The table below lists the volume per atom and density of 12 crystals of space group Pm-3m, all calculated with r2SCAN+rVV10 in VASP 6.6.1.

```json
[
  {"crystal": "Na8S3O", "volume per atom (Å³)": 20.189, "density (g/cm³)": 2.0},
  {"crystal": "Na8SO3", "volume per atom (Å³)": 15.843, "density (g/cm³)": 2.3},
  {"crystal": "Ca3GeO", "volume per atom (Å³)": 20.800, "density (g/cm³)": 3.3},
  {"crystal": "P", "volume per atom (Å³)": 14.318, "density (g/cm³)": 3.6},
  {"crystal": "Ca3SnO", "volume per atom (Å³)": 22.305, "density (g/cm³)": 3.8},
  {"crystal": "K3AuO", "volume per atom (Å³)": 27.896, "density (g/cm³)": 3.9},
  {"crystal": "Ca3PbO", "volume per atom (Å³)": 22.616, "density (g/cm³)": 5.0},
  {"crystal": "Co3NiSi8", "volume per atom (Å³)": 12.514, "density (g/cm³)": 5.1},
  {"crystal": "LuB6", "volume per atom (Å³)": 9.585, "density (g/cm³)": 5.9},
  {"crystal": "Sn3PbSe4", "volume per atom (Å³)": 27.228, "density (g/cm³)": 6.7},
  {"crystal": "Cd3HgS4", "volume per atom (Å³)": 20.329, "density (g/cm³)": 6.8},
  {"crystal": "YIn3N4", "volume per atom (Å³)": 13.156, "density (g/cm³)": 7.7}
]
```

For these crystals, the volume per atom does not follow the density in any obvious way. In terms of per-atom quantities, density is just mass divided by volume. Taking the mean atomic mass in u and the volume per atom in Å³, we multiply their ratio by 1.6605 to get g/cm³.